Here we compare 14 films that contain silicon. We calculate their surface energy and mean nearest-neighbour distance with SevenNet-l3i5+D3(BJ), using SevenNet.

<table>
<tr><th>crystal</th><th>crystal structure</th><th>film</th><th>surface energy (J/m²)</th><th>mean nearest-neighbour distance (Å)</th></tr>
<tr><td>CdSiO3(100)</td><td>C2/m</td><td>13.5 Å</td><td>0.345</td><td>1.76</td></tr>
<tr><td>HfSiO4(110)</td><td>F-43m</td><td>5.9 Å</td><td>0.566</td><td>1.69</td></tr>
<tr><td>Sr3SiO(100)</td><td>Pnma</td><td>3.5 Å</td><td>0.685</td><td>2.60</td></tr>
<tr><td>MgSiAs2(110)</td><td>I-42d</td><td>8.4 Å</td><td>0.850</td><td>2.40</td></tr>
<tr><td>LaTaSiGeO8(100)</td><td>I-4m2</td><td>3.5 Å</td><td>1.023</td><td>1.78</td></tr>
<tr><td>SiGeO4(001)</td><td>P2_1/c</td><td>4.7 Å</td><td>1.225</td><td>1.66</td></tr>
<tr><td>ZrSi3O8(100)</td><td>Cmmm</td><td>9.1 Å</td><td>1.443</td><td>1.78</td></tr>
<tr><td>ZnSiN2(11-20)</td><td>R3m</td><td>9.1 Å</td><td>1.488</td><td>1.77</td></tr>
<tr><td>MgSiO3(11-20)</td><td>R3c</td><td>4.8 Å</td><td>1.498</td><td>1.79</td></tr>
<tr><td>SiGeN2O(010)</td><td>Cm</td><td>9.0 Å</td><td>2.162</td><td>1.70</td></tr>
<tr><td>SiO2(0001)</td><td>P3_121</td><td>7.3 Å</td><td>2.413</td><td>1.59</td></tr>
<tr><td>HfPdSi(001)</td><td>Pnma</td><td>11.3 Å</td><td>2.641</td><td>2.55</td></tr>
<tr><td>Si5PbC6(10-10)</td><td>P31m</td><td>9.6 Å</td><td>2.947</td><td>1.86</td></tr>
<tr><td>Si3N4(0001)</td><td>P6_3/m</td><td>5.9 Å</td><td>3.003</td><td>1.66</td></tr>
</table>

The surface energy does not follow the mean nearest-neighbour distance in any clear way across these crystals. The surface energy is highest for Si3N4(0001) and lowest for CdSiO3(100): 3.003 J/m² against 0.345 J/m².